For 12 point defects in crystals that contain nitrogen, the change in volume per atom, distance to the site's neighbours and density of states near the Fermi level were calculated with PBEsol using VASP, and the results are given below.

| crystal | crystal structure | defect | change in volume (%) | mean distance to neighbours (Å) | DOS within 0.4 eV of the Fermi level (states/eV per atom) |
|---|---|---|---|---|---|
| Sr2N | R-3m | 8.33% B | 1.9 | 2.752 | 0.5 |
| Ga3AsPN | P3m1 | Se-doped, cell of 24 atoms | 1.1 | 2.477 | 0.1 |
| ZrHfCN | R3m | 12.5% Pb | 2.2 | 2.457 | 0.2 |
| TaW2N3 | R32 | Bi-doped, +2% biaxial strain in the (0001) plane, cell of 24 atoms | 3.1 | 2.422 | 0.4 |
| TaNb4N5 | Amm2 | 25% Zr | 2.4 | 2.280 | 0.3 |
| Hf4Nb2CN5 | P-3m1 | 20% O | 0.2 | 2.274 | 0.3 |
| LuN | I4/mmm | 12.5% Hf, −0.8% biaxial strain in the (001) plane | -1.1 | 2.272 | 0.1 |
| Ti4CN3 | R-3m | 16.7% O | 0.4 | 2.168 | 0.4 |
| Ti3NbN4 | Cmmm | 6.25% C | 0.4 | 2.111 | 0.4 |
| VCrWN3 | P3m1 | 8.33% C | 0.1 | 2.092 | 0.6 |
| Ti2N | I4_1/amd | O-doped, cell of 30 atoms | -0.2 | 2.067 | 0.5 |
| AlGaAsN | P3m1 | C-doped, cell of 36 atoms | -0.3 | 2.032 | 0.1 |

Most crystals with a larger change in volume per atom also show a larger distance to the site's neighbours, although the pattern is not strict. Compare Bi-doped TaW2N3 and Sr2N with 8.33% B: the change in volume per atom is 3.1 % for Bi-doped TaW2N3 and 1.9 % for Sr2N with 8.33% B, yet the distance to the site's neighbours of Bi-doped TaW2N3, 2.422 Å, is smaller than that of Sr2N with 8.33% B, 2.752 Å. Of all entries, Bi-doped TaW2N3 has the largest change in volume per atom, 3.1 %, and LuN with 12.5% Hf the smallest, -1.1 %.